The table below lists lattice parameter a and density for 13 crystals with the rock-salt structure, all calculated with B3LYP in VASP 6.6.1.

```
crystal  a (Å)  density (g/cm³)
KCl       6.40             1.89
ScS       5.26             3.52
PbSe      6.29             7.63
MnO       4.50             5.17
InTe      6.35             6.29
BaS       6.52             4.05
GaAs      5.45             5.92
KBr       6.74             2.58
SrO       5.21             4.87
PbTe      6.66             7.52
CdSe      5.81             6.49
NaCl      5.69             2.11
CdS       5.56             5.58
```

The largest lattice parameter a in the table belongs to KBr at 6.74 Å, and the smallest to MnO at 4.50 Å. Comparing lattice parameter a with density across the table, I don't see a clear pattern. The lattice parameter a of KBr (6.74 Å) is close to that of PbTe (6.66 Å). Their density, however, is 2.58 g/cm³ and 7.52 g/cm³ respectively.